**Table of effective electron mass and density for crystals of two elements**

The table lists the calculated effective electron mass and density of 13 crystals of two elements. All values were obtained with optB86b-vdW in VASP.

\begin{tabular}{lrrr}
\hline
crystal & structure & electron mass (mₑ) & density (g/cm³) \\
\hline
WS2 & P6\_3/mmc & 0.54 & 7.631 \\
GeC & P6\_3/mmc & 0.49 & 3.922 \\
WTe2 & P6\_3/mmc & 0.42 & 9.549 \\
SiC & P6\_3/mmc & 0.41 & 2.048 \\
SrS & rock salt & 0.41 & 3.667 \\
SnS2 & CdI2 type & 0.40 & 4.402 \\
SrSe & rock salt & 0.38 & 4.555 \\
KBr & CsCl type & 0.33 & 3.216 \\
GeC & R-3m & 0.31 & 5.517 \\
SiGe & zinc blende & 0.27 & 3.809 \\
TlBr & CsCl type & 0.20 & 7.600 \\
ZnTe & zinc blende & 0.08 & 5.567 \\
InP & zinc blende & 0.04 & 4.666 \\
\hline
\end{tabular}

The table shows no clear relation between the effective electron mass and the density. The 3 crystals that contain sulfur have a mean effective electron mass of 0.45 mₑ, the others a mean of 0.29 mₑ. The effective electron mass is largest for WS2, at 0.54 mₑ, and smallest for InP, at 0.04 mₑ.